Table of crystals that contain molybdenum with their formation energy and density of states near the Fermi level

The table lists the formation energy and density of states near the Fermi level of 16 crystals that contain molybdenum, calculated with PBEsol in VASP. The calculations do not produce the mean atomic mass. It follows from the formula.

| crystal | mean atomic mass (u) | formation energy (eV/atom) | DOS within 0.2 eV of the Fermi level (states/eV per atom) |
|---|---|---|---|
| NbMo4 (R-3m) | 95 | 0.333 | 0.8 |
| NbMo3 (Pm-3n) | 95 | 0.126 | 0.8 |
| TiMo (C2/m) | 72 | 0.077 | 1.2 |
| TaAlW5Mo (R3m) | 153 | 0.019 | 0.7 |
| WMo (Cmme) | 140 | 0.003 | 0.5 |
| W3Mo2 (I4/mmm) | 149 | -0.004 | 0.5 |
| TiMo2 (P2_1/m) | 80 | -0.090 | 0.9 |
| TaCo6Mo (P-6m2) | 79 | -0.193 | 1.0 |
| NbCrMo2C2 (P3m1) | 60 | -0.214 | 0.5 |
| RuMoGe2 (P2_1) | 86 | -0.226 | 0.6 |
| TiMoC (P31m) | 52 | -0.556 | 0.6 |
| TaMoCN (P-6m2) | 76 | -0.577 | 0.5 |
| NbMo2N3 (I4/mmm) | 54 | -0.598 | 0.5 |
| VMoN (Imma) | 54 | -0.756 | 0.5 |
| NbMo3N4 (P-3m1) | 55 | -0.781 | 0.5 |
| Ba2NiMoS6 (Fm-3m) | 62 | -1.003 | 0.6 |

In most cases, a crystal with a higher formation energy also shows a higher mean atomic mass. The tendency does not hold for TiMoC and Ba2NiMoS6. Although TiMoC has a higher formation energy (-0.556 eV/atom against -1.003 eV/atom), its mean atomic mass is lower than that of Ba2NiMoS6 (52 u against 62 u).